You'll find 10 crystals of two elements listed below together with their density, band gap and mean nearest-neighbour distance, each calculated with N12-SX using VASP 6.6.1.

| crystal | structure | density (g/cm³) | band gap (eV) | mean nearest-neighbour distance (Å) |
|---|---|---|---|---|
| TaP | WC type | 11.2 | 0.0 | 2.5308 |
| TaP | rock salt | 11.1 | 0.0 | 2.5153 |
| TiTa | CsCl type | 10.7 | 0.0 | 2.8460 |
| HgSe | zinc blende | 7.8 | 0.0 | 2.6798 |
| WO3 | P4/nmm | 6.9 | 2.0 | 1.8286 |
| InTe | rock salt | 6.8 | 0.0 | 3.0898 |
| Al2Ru | Fddd | 6.3 | 0.8 | 2.5684 |
| GaAs | zinc blende | 5.2 | 1.4 | 2.4649 |
| TiO2 | rutile | 4.3 | 3.4 | 1.9409 |
| Si3N4 | P6_3/m | 3.2 | 6.1 | 1.7235 |

Of all the crystals here, InTe has the largest mean nearest-neighbour distance (3.0898 Å) and Si3N4 the smallest (1.7235 Å). If you compare two crystals, the one with the larger band gap usually has the smaller mean nearest-neighbour distance. Al2Ru goes against this: its band gap is larger than that of TaP (rock salt) (0.8 eV against 0.0 eV), yet its mean nearest-neighbour distance is larger (2.5684 Å against 2.5153 Å).